# Films that contain oxygen: surface energy, ionisation energy, minimum direct gap and electron affinity

The table below lists the surface energy, ionisation energy, minimum direct gap and electron affinity of 7 films that contain oxygen, calculated with PBE in VASP 6.6.1.

| crystal | crystal structure | film | surface energy (J/m²) | ionisation energy (eV) | minimum direct gap (eV) | electron affinity (eV) |
|---|---|---|---|---|---|---|
| Mg3ZnO4(11-20) | R-3m | 7.6 Å | 1.95 | 4.6 | 1.272 | 3.376 |
| NbBO4(110) | I4_1/amd | 6.7 Å | 1.19 | 7.8 | 2.812 | 5.124 |
| HfO2(100) | P4_2/nmc | 19.7 Å | 1.09 | 5.7 | 3.804 | 1.962 |
| SiO2(100) | rutile | 14.8 Å | 0.98 | 8.5 | 4.546 | 3.973 |
| CaO(001) | rock salt | 14.5 Å | 0.64 | 4.1 | 2.926 | 1.136 |
| Nb2O5(010) | Pmmn | 13.0 Å | 0.58 | 5.8 | 2.283 | 4.418 |
| ZnHgO2(11-20) | P3m1 | 3.4 Å | 0.24 | 6.0 | 2.118 | 4.168 |

We can see a general tendency here: where the ionisation energy is higher, the electron affinity is mostly larger as well. The tendency does not hold for SiO2(100) and Nb2O5(010). With a higher ionisation energy (8.5 eV against 5.8 eV), SiO2(100) still has a smaller electron affinity (3.973 eV against 4.418 eV). In the table, SiO2(100) has the highest ionisation energy and CaO(001) the lowest, with values of 8.5 eV and 4.1 eV respectively. Although the ionisation energy of HfO2(100), 5.7 eV, is close to that of Nb2O5(010), 5.8 eV, the electron affinity of the two is clearly different: 1.962 eV against 4.418 eV.